The table that follows gathers 10 crystals that contain niobium together with their shear modulus and elastic constant C33. The values are not measured but calculated, with PBEsol as implemented in the unnamed plane-wave code.

| crystal | structure | shear modulus (GPa) | C33 (GPa) |
|---|---|---|---|
| TaNb2N3 | R32 | 237.3 | 826 |
| TiNbC2 | P4/mmm | 221.9 | 676 |
| HfNbMo2N4 | P3m1 | 147.6 | 579 |
| TaNb3C4 | R-3m | 221.1 | 564 |
| NbSi2 | P6_222 | 149.4 | 469 |
| Sr2TiNbO6 | P4/mmm | 104.1 | 361 |
| NbRuCN | R3m | 74.3 | 298 |
| NbGaRhRu | P4mm | 77.8 | 284 |
| Nb2CoRu | P4/mmm | 47.4 | 277 |
| NbCu | NiAs type | 35.6 | 240 |

- No crystal in the table exceeds TaNb2N3 in shear modulus (237.3 GPa), and none falls below NbCu (35.6 GPa).
- A higher elastic constant C33 goes, in most cases, with a higher shear modulus.
- A counterexample: HfNbMo2N4 (elastic constant C33 579 GPa, shear modulus 147.6 GPa) and TaNb3C4 (elastic constant C33 564 GPa, shear modulus 221.1 GPa). The elastic constant C33 of HfNbMo2N4 is higher, yet its shear modulus is lower.
- I have separated the 3 crystals that contain ruthenium from the rest. Their mean shear modulus is 66.5 GPa, against 159.6 GPa for the others.

These results do not tell us which of the crystals can be made in practice. Several of them exist only as calculated structures.